Crystals of four elements: density of states near the Fermi level, density and mean nearest-neighbour distance

For 7 crystals of four elements, VASP 6.6.1 calculations at the PBEsol level give the density of states near the Fermi level, density and mean nearest-neighbour distance shown below.

```
crystal      structure  DOS within 0.2 eV of the Fermi level (states/eV per atom)  density (g/cm³)  mean nearest-neighbour distance (Å)
Ta4PtSnC4         P3m1                                                        0.6             11.6                                2.137
BaMoSO2         P4/mmm                                                        0.4              6.2                                2.283
Ni2AuPtSi4          Pm                                                        0.4              9.3                                2.354
Fe5Co3NiPt        Amm2                                                        1.0             10.4                                2.466
In2NiAgPd         P3m1                                                        0.5              9.4                                2.625
MnNi2Pd2Pt3       Cmmm                                                        1.4             14.9                                2.659
Zn2Sn2TeSe3     P4/mmm                                                        0.2              6.5                                2.842
```

A higher density tends to go with a higher density of states near the Fermi level. Against this tendency, the density of Ta4PtSnC4 exceeds that of Fe5Co3NiPt (11.6 g/cm³ against 10.4 g/cm³), while its density of states near the Fermi level is lower: 0.6 states/eV per atom against 1.0 states/eV per atom.

The 4 crystals that contain platinum have a mean density of 11.6 g/cm³. The others average 7.4 g/cm³. Of all entries, MnNi2Pd2Pt3 has the highest density (14.9 g/cm³) and BaMoSO2 the lowest (6.2 g/cm³).